The table lists the density and volume per atom of 17 crystals that contain titanium, calculated with PBEsol in VASP 6.6.1.

| crystal | density (g/cm³) | volume per atom (Å³) |
|---|---|---|
| Ti6ZnAlC2 (P4/mmm) | 4.8 | 14.105 |
| SrTi2SnO6 (P4mm) | 5.5 | 12.095 |
| Ti4V4Mn4Fe3Co (I4mm) | 7.3 | 11.918 |
| EuTiO3 (cubic perovskite) | 7.1 | 11.672 |
| Ca2TiGeO6 (P4/mmm) | 4.5 | 10.928 |
| Zr2TiC3 (P-3m1) | 6.2 | 11.814 |
| Ti3VO8 (C2/m) | 4.4 | 10.187 |
| TiAg (CsCl type) | 7.7 | 16.861 |
| TiCo8Mo3 (P3m1) | 9.6 | 11.582 |
| TiAl2Bi3O9 (P4/mmm) | 8.7 | 11.160 |
| Ti2TaAlC2 (P6_3/mmc) | 7.1 | 12.748 |
| BaTiO3 (Amm2) | 6.0 | 12.848 |
| TiVMnFeO6 (R3) | 5.1 | 10.026 |
| TiTa2Al8Mo (Imm2) | 6.4 | 15.512 |
| ZrTiPb2O6 (Amm2) | 7.9 | 13.595 |
| TiVWN3 (Imm2) | 9.7 | 9.289 |
| NaLaTiTaO6 (F-43m) | 6.7 | 12.131 |

Across the table, the volume per atom spans from 9.289 Å³ for TiVWN3 up to 16.861 Å³ for TiAg. In this table, the volume per atom and the density show no clear relation. The density equals the mean atomic mass divided by the volume per atom. With the mass in u and the volume in Å³, multiplying by 1.6605 gives the density in g/cm³.